For 8 single layers, the table gives the mean nearest-neighbour distance and in-plane Young's modulus as calculated with PET-OMAD-S in UPET 0.3.1.

| crystal | mean nearest-neighbour distance (Å) | in-plane Young's modulus (N/m) |
|---|---|---|
| AlB3N4 | 1.4958 | 181 |
| CdBr2 | 2.7717 | 24 |
| GeTe | 2.7099 | 37 |
| HfBrN | 2.3600 | 130 |
| InSbTe3 | 2.9558 | 41 |
| BN | 1.4454 | 261 |
| BiSbTe2Se | 2.9963 | 43 |
| Al2TeSe | 2.5486 | 57 |

Highest value of in-plane Young's modulus: BN, 261 N/m. Lowest value: CdBr2, 24 N/m. A larger mean nearest-neighbour distance generally goes with a lower in-plane Young's modulus. Compare BiSbTe2Se with CdBr2: the mean nearest-neighbour distance is 2.9963 Å and 2.7717 Å, so BiSbTe2Se has the larger mean nearest-neighbour distance. The in-plane Young's modulus of BiSbTe2Se (43 N/m) is nevertheless higher than that of CdBr2 (24 N/m).